Values of band gap and effective hole mass are given for 6 crystals of space group P-4m2. They were obtained from PBE calculations run in Quantum ESPRESSO 7.5.

```
crystal,band gap (eV),hole mass (mₑ)
ZrHf2SiO8,1.8,1.467
GeSiC2,1.5,0.409
Si11Ge,0.6,0.209
TiSiC2,0.4,1.237
Si3Ge,0.4,0.184
Si5Ge6Sn,0.3,0.097
```

The table shows a broad positive relation between band gap and effective hole mass: a larger band gap usually accompanies a larger effective hole mass. An exception is Si11Ge: its band gap is larger than that of TiSiC2 (0.6 eV against 0.4 eV), yet its effective hole mass is smaller (0.209 mₑ against 1.237 mₑ).